Computed density and volume per atom for a set of crystals that contain antimony

Listed in this table are 10 crystals that contain antimony, together with their density and volume per atom. All values were calculated with r2SCAN using the unnamed plane-wave code.

```
crystal       structure  density (g/cm³)  volume per atom (Å³)
GaInSbN3           I4mm             7.30                13.209
Nb2SbC         P6_3/mmc             8.31                15.966
Cu2Sb            P4/nmm             8.53                16.147
VSb2             I4/mcm             8.13                20.044
Ga2SbP             P3m1             4.97                24.394
Ga6Sb5N              Cm             5.67                25.411
GaGeSbTe4         I-4m2             6.23                29.511
Ga2In4Sb5N         P3m1             5.70                29.656
Ga4In8Sb10PN       P3m1             5.57                30.574
Cs4Ca4SbAs2P       I4mm             3.59                38.364
```

The values of volume per atom lie between 13.209 Å³, found for GaInSbN3, and 38.364 Å³, found for Cs4Ca4SbAs2P. Taken as a whole, the table shows a smaller volume per atom for crystals whose density is higher. An exception is found in Ga2In4Sb5N and Ga2SbP. The density of Ga2In4Sb5N is higher (5.70 g/cm³ against 4.97 g/cm³), but its volume per atom, at 29.656 Å³, is larger than that of Ga2SbP, at 24.394 Å³. The mean atomic mass of Ga2In4Sb5N is 101.79 u, while that of Ga2SbP is 73.05 u. This difference accounts for the higher density of Ga2In4Sb5N, even though its volume per atom is larger. Of the crystals listed, 3 contain phosphorus. Their mean volume per atom is 31.111 Å³, compared with 21.421 Å³ for the others.

Some of these crystals exist only on paper, and calculations of this type do not indicate whether all of them can be produced.